For 12 crystals that contain manganese I calculated the density and mean nearest-neighbour distance with PET-OMat-S, using UPET. The results are in the table below. The mean atomic mass column comes from the chemical formula alone.

```json
[
  {"crystal": "MnCdTe2 (Pmn2_1)", "mean atomic mass (u)": 106, "density (g/cm³)": 5.143, "mean nearest-neighbour distance (Å)": 2.770},
  {"crystal": "Mn3Cd2Te5 (R3m)", "mean atomic mass (u)": 103, "density (g/cm³)": 5.045, "mean nearest-neighbour distance (Å)": 2.769},
  {"crystal": "LaMn4Al8 (I4/mmm)", "mean atomic mass (u)": 44, "density (g/cm³)": 4.750, "mean nearest-neighbour distance (Å)": 2.630},
  {"crystal": "BaSrMn2O6 (P-6m2)", "mean atomic mass (u)": 43, "density (g/cm³)": 5.199, "mean nearest-neighbour distance (Å)": 2.112},
  {"crystal": "MnAl2Co (P4/mmm)", "mean atomic mass (u)": 42, "density (g/cm³)": 5.731, "mean nearest-neighbour distance (Å)": 2.509},
  {"crystal": "MnNi6O8 (R-3m)", "mean atomic mass (u)": 36, "density (g/cm³)": 5.944, "mean nearest-neighbour distance (Å)": 2.023},
  {"crystal": "VMn2Sn (Heusler)", "mean atomic mass (u)": 70, "density (g/cm³)": 8.479, "mean nearest-neighbour distance (Å)": 2.610},
  {"crystal": "YMnS3 (cubic perovskite)", "mean atomic mass (u)": 48, "density (g/cm³)": 4.117, "mean nearest-neighbour distance (Å)": 2.486},
  {"crystal": "Mn4AlInB4 (Cmmm)", "mean atomic mass (u)": 40, "density (g/cm³)": 6.825, "mean nearest-neighbour distance (Å)": 2.039},
  {"crystal": "La2MnNiO6 (Fm-3m)", "mean atomic mass (u)": 49, "density (g/cm³)": 6.887, "mean nearest-neighbour distance (Å)": 2.076},
  {"crystal": "Mn2Cu3 (C2/m)", "mean atomic mass (u)": 60, "density (g/cm³)": 7.909, "mean nearest-neighbour distance (Å)": 2.563},
  {"crystal": "Li2MnCl4 (Cmmm)", "mean atomic mass (u)": 30, "density (g/cm³)": 2.462, "mean nearest-neighbour distance (Å)": 2.552}
]
```

I see a general tendency for a higher mean atomic mass to go with a larger mean nearest-neighbour distance. La2MnNiO6 does not fit the trend. Compared with Li2MnCl4, its mean atomic mass is higher (49 u against 30 u), while its mean nearest-neighbour distance is smaller (2.076 Å against 2.552 Å). Mean nearest-neighbour distance ranges from 2.023 Å for MnNi6O8 up to 2.770 Å for MnCdTe2.